Below you'll find surface energy and density of states near the Fermi level of 10 films that contain nitrogen, as calculated with PBE in GPAW 26.7.0.

| crystal | crystal structure | film | surface energy (J/m²) | DOS within 0.2 eV of the Fermi level (states/eV per atom) |
|---|---|---|---|---|
| Ti2N(001) | rutile | 4.6 Å | 2.585 | 1.076 |
| FeN(110) | zinc blende | 7.5 Å | 1.429 | 0.586 |
| HfNbN2(11-20) | P-6m2 | 7.6 Å | 2.365 | 0.581 |
| Nb4CN2(100) | I4/mmm | 8.9 Å | 1.637 | 0.517 |
| ZrN(001) | rock salt | 4.6 Å | 1.419 | 0.492 |
| Ta2NbCN2(010) | Amm2 | 9.2 Å | 3.162 | 0.490 |
| NbN(11-20) | WC type | 10.4 Å | 2.872 | 0.462 |
| Ta3CN2(010) | Amm2 | 13.8 Å | 3.059 | 0.369 |
| AlWCN(11-20) | P3m1 | 9.4 Å | 1.665 | 0.293 |
| AlWN2(11-20) | P3m1 | 7.5 Å | 1.250 | 0.175 |

Of all entries, Ti2N(001) shows the highest density of states near the Fermi level, 1.076 states/eV per atom, and AlWN2(11-20) the lowest, 0.175 states/eV per atom. For these crystals, knowing the density of states near the Fermi level tells you little about the surface energy. FeN(110) and HfNbN2(11-20) have nearly the same density of states near the Fermi level (0.586 states/eV per atom and 0.581 states/eV per atom), yet their surface energy differs clearly, 1.429 J/m² against 2.365 J/m².